Transverse speed of sound, elastic constant C33, elastic constant C11 and longitudinal speed of sound of crystals of four elements

Below are calculated values of the transverse speed of sound, elastic constant C33, elastic constant C11 and longitudinal speed of sound for 13 crystals of four elements. The method throughout was MACE-MPA-0, run in MACE.

| crystal | transverse speed of sound (km/s) | C33 (GPa) | C11 (GPa) | longitudinal speed of sound (km/s) |
|---|---|---|---|---|
| LaScAl2O6 (P-3m1) | 3.706 | 258.8 | 192.17 | 7.2 |
| Zr2Hf2CN3 (P-3m1) | 3.733 | 503.2 | 474.64 | 6.6 |
| BaMgC2O6 (R-3m) | 2.970 | 73.7 | 173.95 | 5.5 |
| TaAlCoRh (P4mm) | 2.774 | 318.1 | 331.22 | 5.5 |
| V2Ga2CoRe3 (R3m) | 2.696 | 424.1 | 404.02 | 5.5 |
| CaTiTeO2 (P3m1) | 2.268 | 129.9 | 99.92 | 4.8 |
| La2FeBiO6 (R-3) | 2.177 | 125.5 | 190.53 | 4.4 |
| CdHgC2O6 (R-3) | 1.795 | 73.1 | 141.81 | 4.3 |
| AlInSbN (R3m) | 1.972 | 109.9 | 80.29 | 4.1 |
| Zn3HgSe2S2 (P3m1) | 2.105 | 108.5 | 89.84 | 4.1 |
| AlGaIn2Sb4 (R3m) | 1.996 | 84.2 | 76.52 | 3.7 |
| Ta4PtSnC4 (P3m1) | 0.976 | 173.8 | 157.42 | 3.5 |
| AgSnTeSe (R3m) | 1.544 | 64.7 | 73.30 | 3.2 |

- The highest transverse speed of sound in the table belongs to Zr2Hf2CN3 (3.733 km/s), and the lowest to Ta4PtSnC4 (0.976 km/s).
- There is a general tendency in the table for a higher longitudinal speed of sound to go with a higher transverse speed of sound, although it does not hold for every pair.
- CdHgC2O6 goes against this: its longitudinal speed of sound is higher than that of AlGaIn2Sb4 (4.3 km/s against 3.7 km/s), yet its transverse speed of sound is lower (1.795 km/s against 1.996 km/s).